## Lattice parameter a and elastic constant C13 of crystals of space group P4mm that contain iridium

For 9 crystals of space group P4mm that contain iridium, the lattice parameter a and elastic constant C13 were calculated with SevenNet-0 in SevenNet 0.13.0 and are given in the table.

```json
[
  {"crystal": "NiAgIr2", "a (Å)": 2.7124, "C13 (GPa)": 168},
  {"crystal": "TaAlCoIr", "a (Å)": 2.9230, "C13 (GPa)": 280},
  {"crystal": "ZrHfIr6B", "a (Å)": 4.1212, "C13 (GPa)": 214},
  {"crystal": "TiAlCoIr", "a (Å)": 3.0186, "C13 (GPa)": 193},
  {"crystal": "Al5Ni3CuIr", "a (Å)": 2.8796, "C13 (GPa)": 145},
  {"crystal": "NiIrSiGe", "a (Å)": 3.3099, "C13 (GPa)": 105},
  {"crystal": "NbAlCoIr", "a (Å)": 2.9372, "C13 (GPa)": 272},
  {"crystal": "Ti2Al3IrRu4", "a (Å)": 3.0354, "C13 (GPa)": 168},
  {"crystal": "Al4NiRhIr2", "a (Å)": 3.0462, "C13 (GPa)": 161}
]
```

Sorting by the elastic constant C13 gives no clear order in the lattice parameter a. For the 6 crystals that contain aluminium, the mean lattice parameter a is 2.9733 Å, against 3.3812 Å for the rest. The lattice parameter a ranges from 2.7124 Å for NiAgIr2 to 4.1212 Å for ZrHfIr6B.